**Crystals that contain zinc, with calculated transverse speed of sound, density, Poisson's ratio and elastic constant C13**

The table below lists transverse speed of sound, density, Poisson's ratio and elastic constant C13 for 15 crystals that contain zinc, calculated with SevenNet-0 in SevenNet 0.13.0.

| crystal | transverse speed of sound (km/s) | density (g/cm³) | Poisson's ratio | C13 (GPa) |
|---|---|---|---|---|
| Zn2AlGa3O8 (R-3m) | 3.53 | 5.568 | 0.32 | 101.1 |
| HfZn3Ga3 (R-3m) | 1.96 | 7.553 | 0.33 | 48.3 |
| MgZnSe2 (R3m) | 2.16 | 4.067 | 0.33 | 31.9 |
| Zn3CdSeS3 (R3m) | 2.28 | 4.470 | 0.33 | 40.5 |
| Zn3Te2Se (I-4m2) | 1.77 | 5.331 | 0.34 | 39.4 |
| MgZnO2 (P3m1) | 3.27 | 4.104 | 0.34 | 88.6 |
| Zn2InAgS4 (I-42m) | 2.16 | 4.420 | 0.35 | 51.5 |
| Mg2Zn3O5 (R3m) | 3.05 | 4.363 | 0.35 | 77.3 |
| TiZn2Co (P4/mmm) | 2.51 | 7.347 | 0.35 | 133.5 |
| ZnHg2S3 (P3m1) | 1.55 | 6.308 | 0.37 | 35.7 |
| ZnCo2Si (P4/mmm) | 2.91 | 7.719 | 0.37 | 210.4 |
| Zn2CuO3 (P3m1) | 2.27 | 5.505 | 0.40 | 96.6 |
| ZnGeO3 (R-3) | 2.45 | 5.968 | 0.40 | 87.5 |
| Zn3Al (P6_3/mmc) | 1.45 | 5.907 | 0.40 | 53.4 |
| ZrZnO3 (R-3) | 2.27 | 5.600 | 0.41 | 100.6 |

The transverse speed of sound ranges from 1.45 km/s for Zn3Al to 3.53 km/s for Zn2AlGa3O8. As a tendency, the crystals whose transverse speed of sound is higher also show a higher elastic constant C13. Against the tendency, MgZnSe2 shows a higher transverse speed of sound than Zn3Al (2.16 km/s against 1.45 km/s) together with a lower elastic constant C13 (31.9 GPa against 53.4 GPa). A further exception concerns Mg2Zn3O5 and ZrZnO3. Mg2Zn3O5 has the higher transverse speed of sound of the two (3.05 km/s against 2.27 km/s), yet its elastic constant C13 is lower than that of ZrZnO3 (77.3 GPa against 100.6 GPa). Averaged over the 6 crystals that contain oxygen, the transverse speed of sound is 2.81 km/s, against 2.08 km/s for the remaining crystals.